## Computed entropy at 298 K and transverse speed of sound for a set of crystals of space group Pm-3m that contain sulfur

The table lists the entropy at 298 K and transverse speed of sound of 10 crystals of space group Pm-3m that contain sulfur, calculated with PET-OMAD-S in UPET.

```
crystal,entropy at 298 K (J/(K·mol of atoms)),transverse speed of sound (km/s)
YPb3S4,41.9,1.7
Pb4SeS3,48.2,1.8
K8Se3S,43.6,1.9
Ba4Se3S,45.2,2.1
Ba4SeS3,42.0,2.3
BaCa3S4,33.6,3.3
Mg4Se3S,32.0,3.4
Y4P3S,27.8,3.6
SrCa3S4,30.2,3.6
Li8SeS3,21.5,3.8
```

The transverse speed of sound is highest for Li8SeS3, at 3.8 km/s, and lowest for YPb3S4, at 1.7 km/s. Where the transverse speed of sound is higher, the entropy at 298 K is usually lower, although the relation is not strict. Ba4Se3S and YPb3S4 run against this trend. The transverse speed of sound of Ba4Se3S is higher (2.1 km/s versus 1.7 km/s), while its entropy at 298 K is higher (45.2 J/(K·mol of atoms) versus 41.9 J/(K·mol of atoms)).